Crystals that contain bromine: band gaps

For 16 crystals that contain bromine, the table gives the band gaps as calculated with LDA in FLEUR MaX-R8.1. The calculations start from structures relaxed with PBEsol. Only the mean atomic mass derives from the formula itself, not from the calculations.

| crystal | mean atomic mass (u) | band gap (eV) |
|---|---|---|
| Tl2BrCl (R-3m) | 131.0 | 1.8 |
| RbPbI2Br (P4/mmm) | 125.3 | 1.2 |
| PbBr2 (Pnma) | 122.3 | 2.9 |
| SnPbPBr (P2/m) | 109.2 | 0.0 |
| KPbBr3 (cubic perovskite) | 97.2 | 1.4 |
| Cs2GeSnBr6 (P4/mmm) | 93.7 | 0.0 |
| Cs2SeBr6 (Fm-3m) | 91.6 | 1.6 |
| CsRbSnBr6 (F-43m) | 90.7 | 1.0 |
| CsVBr3 (P6_3/mmc) | 84.7 | 0.0 |
| Cs2NaScBr6 (Fm-3m) | 81.3 | 3.1 |
| Ni2BrN (P-4m2) | 52.8 | 0.0 |
| LiCuBrCl (Pm) | 46.5 | 1.3 |
| Na4Br3Cl (Pm-3m) | 45.9 | 4.0 |
| Ti2BrNF2 (Pmmm) | 37.9 | 0.0 |
| Li3BrCl2 (Immm) | 28.6 | 5.3 |
| Li6HS2Br (C2) | 18.7 | 2.9 |

For the 4 crystals that contain chlorine, we find a mean band gap of 3.1 eV. The remaining crystals average 1.2 eV. We find no clear connection between the band gap and the mean atomic mass of these crystals. The results do not reveal which of these crystals can be produced. Several of them remain purely theoretical.